The following table holds calculated gap between filled and empty levels and maximum atomic spin moment for 6 point defects in crystals that contain cobalt. We run all calculations with r2SCAN in the unnamed plane-wave code. All structures come from a prior relaxation with PBE.

```
crystal,crystal structure,defect,gap between filled and empty levels (eV),max. spin moment of an atom (μB)
CoCO3,R-3c,"O vacancy, cell of 39 atoms",1.4,2.592
MgCoO2,Pmn2_1,"Co-on-Mg antisite, cell of 32 atoms",0.9,2.455
Ba2CoH6O6,P2_1/c,"H vacancy (site 3 of 3), cell of 29 atoms",0.6,2.711
LiCoO2,R-3m,"H interstitial, +2% biaxial strain in the (0001) plane, cell of 29 atoms",0.3,2.561
VCoSi,half-Heusler,"Co vacancy, cell of 23 atoms",0.0,0.334
Ti2CoNiO6,R3,"Al-doped, cell of 40 atoms",0.0,2.430
```

The maximum atomic spin moment ranges from 0.334 μB for the Co vacancy in VCoSi to 2.711 μB for the H vacancy in Ba2CoH6O6. As a rule, where the maximum atomic spin moment is larger, the gap between filled and empty levels is larger too. Compare the H vacancy in Ba2CoH6O6 with the O vacancy in CoCO3: the H vacancy in Ba2CoH6O6 has the larger maximum atomic spin moment, 2.711 μB against 2.592 μB, while its gap between filled and empty levels of 0.6 eV is smaller than the 1.4 eV of the O vacancy in CoCO3. The maximum atomic spin moment of the Co-on-Mg antisite in MgCoO2 (2.455 μB) is close to that of Al-doped Ti2CoNiO6 (2.430 μB), while their gaps between filled and empty levels differ clearly: 0.9 eV against 0.0 eV.